Calculated density of states near the Fermi level and substitution energy of point defects in crystals that contain palladium

We calculated the density of states near the Fermi level and substitution energy of 9 point defects in crystals that contain palladium with r2SCAN, using VASP, and collected the results in this table.

```
crystal,crystal structure,defect,DOS within 0.4 eV of the Fermi level (states/eV per atom),substitution energy (eV)
In7Pd3,Im-3m,"Pt-doped, cell of 40 atoms",0.22,-0.252
PdAs2,Pa-3,"Sn-doped, cell of 24 atoms",0.28,0.592
In3Pd2,P-3m1,"Co-doped, cell of 30 atoms",0.30,1.687
Cu3Pd,Cu3Au type,"Ag-doped, cell of 32 atoms",0.30,0.633
SrPd2As2,P4/mmm,"Pt-doped, cell of 30 atoms",0.36,0.164
MgPd2Pt5,I4/mmm,"Ni-doped, cell of 32 atoms",0.97,0.280
AlPd,P2_13,"Pt-doped, cell of 32 atoms",0.26,-0.470
ZrPd7As2,I4/mmm,"Pt-doped, cell of 30 atoms",0.42,-0.361
Pd,fcc,"Nb-doped, cell of 27 atoms",1.38,-3.005
```

At 1.687 eV, the substitution energy of Co-doped In3Pd2 is the highest substitution energy here. The lowest substitution energy is that of Nb-doped Pd, at -3.005 eV. Knowing the substitution energy of a crystal here doesn't tell you much about its density of states near the Fermi level. The defect energies are for neutral defects, with atoms taken from or given to the pure elements.